**Density and mean nearest-neighbour distance of selected crystals of space group R3**

Using r2SCAN within GPAW 26.7.0, we calculated the density and mean nearest-neighbour distance of 9 crystals of space group R3. The results are collected in the table.

| crystal | density (g/cm³) | mean nearest-neighbour distance (Å) |
|---|---|---|
| BaSrScBiO6 | 6.665 | 2.207 |
| TiRu2BiO6 | 7.829 | 2.013 |
| TaWMoN3 | 13.565 | 2.181 |
| NaTi2BiO6 | 5.959 | 1.968 |
| MgCdSiGeO6 | 5.498 | 1.875 |
| Ru4Si3Sn | 8.873 | 2.441 |
| RuMo3Ge4 | 9.361 | 2.475 |
| CsZnAs3O6 | 4.203 | 1.901 |
| ZnCuSn2O6 | 6.781 | 2.030 |

The density ranges from 4.203 g/cm³ for CsZnAs3O6 to 13.565 g/cm³ for TaWMoN3. The mean nearest-neighbour distance generally follows the density, being larger in crystals whose density is higher.

A counterexample is given by TiRu2BiO6 and BaSrScBiO6. With a density of 7.829 g/cm³, TiRu2BiO6 exceeds BaSrScBiO6 (6.665 g/cm³) in this respect, but its mean nearest-neighbour distance, 2.013 Å, is smaller than the 2.207 Å found for BaSrScBiO6. A comparable exception arises for TaWMoN3 and Ru4Si3Sn. The higher density belongs to TaWMoN3 (13.565 g/cm³, compared with 8.873 g/cm³ for Ru4Si3Sn), but the mean nearest-neighbour distance of TaWMoN3, 2.181 Å, is smaller than that of Ru4Si3Sn, 2.441 Å. For the 6 entries that contain oxygen, the mean density amounts to 6.156 g/cm³, as against 10.600 g/cm³ for the rest.